The Debye temperature, density and shear modulus of 9 crystals that contain nitrogen were computed at the PET-MAD-S 1.6 level with UPET. The table below gives the results. The mean atomic mass in the table was not a calculated result but followed from the formula.

```
crystal            mean atomic mass (u)  elastic Debye temperature (K)  density (g/cm³)  shear modulus (GPa)
Hf2Ti2CN3 (Cm)                       63                         602.67            9.722               159.03
InB5N6 (P31m)                        21                        1184.47            4.920               235.60
SrLiN (P4_2/mmc)                     36                         384.97            3.333                30.98
InAlN2 (R3m)                         42                         550.69            5.469                82.66
Ti2N (R-3m)                          37                         531.33            4.878                66.49
Ti4AlInN2 (P-6m2)                    45                         600.99            5.440               104.63
Sc3AlInN5 (Cm)                       35                         765.68            5.240               139.72
Hf3CN2 (C2/m)                        96                         492.89           13.341               156.26
Sc6Al3InN10 (Pm)                     30                         847.95            4.782               152.38
```

The Debye temperature mostly rose with the shear modulus across the table. An exception appeared between Hf3CN2 and Ti4AlInN2. The shear modulus was 156.26 GPa for Hf3CN2 and 104.63 GPa for Ti4AlInN2, but the Debye temperature was 492.89 K and 600.99 K, so the Debye temperature of Hf3CN2 was lower.